Listed here are 20 crystals that contain phosphorus with their effective hole mass, minimum direct gap and effective electron mass, each obtained from a PBEsol calculation in Quantum ESPRESSO 7.5.

| crystal | structure | hole mass (mₑ) | minimum direct gap (eV) | electron mass (mₑ) |
|---|---|---|---|---|
| Ga5SbAs2P2 | Cm | 0.10 | 0.5 | 0.047 |
| Ga2In3AsP4 | Imm2 | 0.12 | 0.5 | 0.051 |
| Ga5InAs3P3 | Cm | 0.15 | 0.6 | 0.078 |
| Al2GaIn3As3P3 | Cm | 0.15 | 0.9 | 0.070 |
| AlGaIn3P5 | R3m | 0.18 | 0.8 | 0.100 |
| Al3Ga3As4P2 | Cm | 0.21 | 1.1 | 0.137 |
| SrZn2P2 | P-3m1 | 0.21 | 0.9 | 0.322 |
| Al4In2As5P | Cm | 0.22 | 1.2 | 0.097 |
| Mg3Zn3P4 | P-43m | 0.25 | 0.8 | 0.573 |
| Al4Ga4AsP7 | P3m1 | 0.28 | 1.2 | 0.315 |
| Al5In2P7 | R3m | 0.35 | 1.8 | 0.350 |
| Sn3P4 | P-43m | 0.37 | 0.8 | 0.282 |
| Al2B2PN3 | P3m1 | 0.38 | 1.2 | 0.565 |
| AlB3P2N2 | P3m1 | 0.39 | 0.9 | 0.415 |
| Li3P | Fm-3m | 0.41 | 3.4 | 0.445 |
| Ca3P2 | P-3m1 | 0.43 | 1.6 | 0.592 |
| CdP2 | Pna2_1 | 0.54 | 1.7 | 0.503 |
| Li3P | P6/mmm | 0.66 | 1.5 | 0.382 |
| B6P | R-3m | 0.72 | 2.4 | 0.375 |
| Na4HgP2 | R-3m | 0.73 | 1.1 | 0.221 |

At 0.592 mₑ, the effective electron mass of Ca3P2 is the largest in the set, while Ga5SbAs2P2 comes lowest with 0.047 mₑ. Crystals with a larger effective hole mass mostly have a larger effective electron mass as well, though not in every case. Against this trend, Na4HgP2 has a larger effective hole mass than Mg3Zn3P4 (0.73 mₑ and 0.25 mₑ), but its effective electron mass of 0.221 mₑ is smaller than the 0.573 mₑ of Mg3Zn3P4. Averaged over the 7 crystals that contain arsenic, the effective electron mass is 0.114 mₑ, compared with 0.394 mₑ for all others.

These calculations leave open whether all the crystals can be made, and some are known only on paper.